### Computed work function and surface energy, films that contain silicon

We calculate the work function and surface energy of 8 films that contain silicon with r2SCAN, using the unnamed code, and collect the results in the table below.

```
crystal,crystal structure,film,work function (eV),surface energy (J/m²)
NiPtSi2(010),Pmn2_1,16.2 Å,5.0,1.93
SiC(11-20),R-3m,7.7 Å,5.0,2.76
Co2PtSi6(001),Immm,5.8 Å,4.9,1.89
PtSi(001),Pnma,5.9 Å,4.9,1.58
TiPtSi2(010),Pmc2_1,18.7 Å,4.8,1.39
CoIrSiGe(001),P2_1,4.7 Å,4.8,1.37
SiSn2Pb(010),P2_1/m,4.4 Å,4.2,0.49
Zr2TaSiC4(11-20),P3m1,5.1 Å,3.5,1.72
```

As a rule, where the work function is larger, the surface energy is higher too. The tendency does not hold for CoIrSiGe(001) and Zr2TaSiC4(11-20). With 4.8 eV against 3.5 eV, CoIrSiGe(001) has the larger work function, yet its surface energy (1.37 J/m²) is lower than that of Zr2TaSiC4(11-20) (1.72 J/m²). The 4 crystals that contain platinum have a mean work function of 4.9 eV, the others one of 4.4 eV.